Crystals of space group P1 that contain selenium: lattice parameter b, volume per atom and band gap

Here we look at 12 crystals of space group P1 that contain selenium. For each one, the table gives the lattice parameter b, volume per atom and band gap, calculated with PBEsol using GPAW. Calculations of this kind do not tell us whether all of these crystals can actually be made. Some of them exist only on paper.

```json
[
  {"crystal": "Rb4B4Se5S7", "b (Å)": 7.0347, "volume per atom (Å³)": 24.1, "band gap (eV)": 1.8},
  {"crystal": "Li2AlGaTeSe3", "b (Å)": 6.9941, "volume per atom (Å³)": 24.6, "band gap (eV)": 2.1},
  {"crystal": "Ga4Te3Se2S", "b (Å)": 6.9603, "volume per atom (Å³)": 27.3, "band gap (eV)": 1.0},
  {"crystal": "Li4Mg2Sn2SeS7", "b (Å)": 6.9112, "volume per atom (Å³)": 22.6, "band gap (eV)": 2.3},
  {"crystal": "SiSn3Se4S4", "b (Å)": 6.4211, "volume per atom (Å³)": 27.7, "band gap (eV)": 1.5},
  {"crystal": "GaAg2BTe3Se", "b (Å)": 6.0816, "volume per atom (Å³)": 25.2, "band gap (eV)": 0.7},
  {"crystal": "Ge2SnPbSe2S2", "b (Å)": 5.8102, "volume per atom (Å³)": 23.7, "band gap (eV)": 0.0},
  {"crystal": "GePbSeS3", "b (Å)": 5.7056, "volume per atom (Å³)": 26.7, "band gap (eV)": 0.7},
  {"crystal": "ZnCu2GeTeSe3", "b (Å)": 5.6751, "volume per atom (Å³)": 22.7, "band gap (eV)": 0.0},
  {"crystal": "ZnHgSnSeS3", "b (Å)": 5.6677, "volume per atom (Å³)": 24.5, "band gap (eV)": 1.0},
  {"crystal": "ZnCu2SnSe3S", "b (Å)": 5.5951, "volume per atom (Å³)": 21.9, "band gap (eV)": 0.0},
  {"crystal": "ZnCu2SiSe3S", "b (Å)": 5.4563, "volume per atom (Å³)": 20.0, "band gap (eV)": 0.8}
]
```

Of all the crystals in the table, Rb4B4Se5S7 has the largest lattice parameter b, at 7.0347 Å, and ZnCu2SiSe3S has the smallest lattice parameter b, at 5.4563 Å. Comparing any two crystals in the table, the one with the larger lattice parameter b will usually have the larger band gap too. This is a general pattern rather than a rule without exceptions.

One exception is given by Ge2SnPbSe2S2 and ZnCu2SiSe3S, with values of lattice parameter b of 5.8102 Å and 5.4563 Å and values of band gap of 0.0 eV and 0.8 eV. Here the crystal with the larger lattice parameter b, Ge2SnPbSe2S2, has the smaller band gap. Let us look at one more case that does not follow the pattern. For GaAg2BTe3Se the lattice parameter b is 6.0816 Å and for ZnHgSnSeS3 it is 5.6677 Å, so GaAg2BTe3Se has the larger lattice parameter b. Even so, its band gap of 0.7 eV is smaller than the value of 1.0 eV for ZnHgSnSeS3. Looking only at the lattice parameter b, we could hardly tell Li2AlGaTeSe3 (6.9941 Å) from Ga4Te3Se2S (6.9603 Å). Their band gap, however, is clearly different, with 2.1 eV for Li2AlGaTeSe3 and 1.0 eV for Ga4Te3Se2S.